# On the ionisation energy, band gap and electron affinity of films that contain lead

In this section we turn to 12 films that contain lead, whose ionisation energy, band gap and electron affinity were calculated with WC using GPAW and are set out in the table below. All structures had first been relaxed with r2SCAN, and the present calculations were carried out on these relaxed structures.

<table>
<tr><th>crystal</th><th>crystal structure</th><th>film</th><th>ionisation energy (eV)</th><th>band gap (eV)</th><th>electron affinity (eV)</th></tr>
<tr><td>GePb3C2(11-20)</td><td>P3m1</td><td>5.9 Å</td><td>4.0</td><td>0.407</td><td>3.6</td></tr>
<tr><td>GePb2C(11-20)</td><td>R3m</td><td>4.0 Å</td><td>4.3</td><td>0.470</td><td>3.9</td></tr>
<tr><td>CdPbAsP(010)</td><td>Cc</td><td>8.6 Å</td><td>4.9</td><td>0.499</td><td>4.4</td></tr>
<tr><td>PbSbS2Br(100)</td><td>C2/m</td><td>20.5 Å</td><td>4.8</td><td>0.627</td><td>4.1</td></tr>
<tr><td>Pb4Te3S(100)</td><td>C2/m</td><td>21.8 Å</td><td>5.1</td><td>0.711</td><td>4.4</td></tr>
<tr><td>Pb2SeS(100)</td><td>P4/nmm</td><td>6.4 Å</td><td>4.5</td><td>0.735</td><td>3.8</td></tr>
<tr><td>PbSe(001)</td><td>rock salt</td><td>9.2 Å</td><td>4.5</td><td>0.785</td><td>3.7</td></tr>
<tr><td>PbS(001)</td><td>rock salt</td><td>11.9 Å</td><td>4.5</td><td>1.377</td><td>3.1</td></tr>
<tr><td>ZnPbS2(11-20)</td><td>R3m</td><td>7.8 Å</td><td>5.2</td><td>1.667</td><td>3.5</td></tr>
<tr><td>MgPbSe2(11-20)</td><td>R-3m</td><td>8.1 Å</td><td>5.2</td><td>1.720</td><td>3.4</td></tr>
<tr><td>CdPb2S3(100)</td><td>Immm</td><td>4.0 Å</td><td>4.8</td><td>1.882</td><td>3.0</td></tr>
<tr><td>PbSO3(010)</td><td>P2_1/m</td><td>8.0 Å</td><td>5.6</td><td>2.362</td><td>3.3</td></tr>
</table>

Comparing the electron affinity with the band gap, one finds that a larger electron affinity goes with a smaller band gap in most of the table. The tendency does not hold everywhere. Compared with GePb3C2(11-20), Pb4Te3S(100) has the larger electron affinity (4.4 eV against 3.6 eV) but a band gap that is larger, 0.711 eV against 0.407 eV. Among these crystals the band gap is largest for PbSO3(010), at 2.362 eV, and smallest for GePb3C2(11-20), at 0.407 eV.